# Table of gap between filled and empty levels and defect formation energy for point defects in crystals that contain selenium

Data: gap between filled and empty levels and defect formation energy of 6 point defects in crystals that contain selenium, each value calculated in GPAW with r2SCAN.

| crystal | crystal structure | defect | gap between filled and empty levels (eV) | defect formation energy (eV) |
|---|---|---|---|---|
| ZnCd3Se4 | P-43m | Zn-on-Cd antisite, cell of 32 atoms | 1.15 | -0.09 |
| Sn2Pb3Te4Se | R3m | Se-on-Sn antisite (site 2 of 2), cell of 30 atoms | 0.32 | 1.41 |
| Pb7Se2S5 | C2/m | Pb interstitial, cell of 29 atoms | 0.18 | 2.58 |
| Cu3PSe4 | Pmn2_1 | P vacancy, cell of 31 atoms | 0.00 | 1.93 |
| Ga4In2SeS5 | – | Ga vacancy (site 3 of 4), sheet, cell of 35 atoms | 0.00 | 3.08 |
| Zn3Cd4SeS6 | R3m | Cd vacancy (site 2 of 4), cell of 41 atoms | 0.00 | 4.20 |

For the 3 crystals that contain sulfur, the gap between filled and empty levels averages 0.06 eV, compared with 0.49 eV for all others. The defect formation energy tends to fall as the gap between filled and empty levels rises. The Pb interstitial in Pb7Se2S5 and the P vacancy in Cu3PSe4 run against this tendency. The Pb interstitial in Pb7Se2S5 has the larger gap between filled and empty levels, 0.18 eV against 0.00 eV, but its defect formation energy, 2.58 eV, is higher than the 1.93 eV of the P vacancy in Cu3PSe4.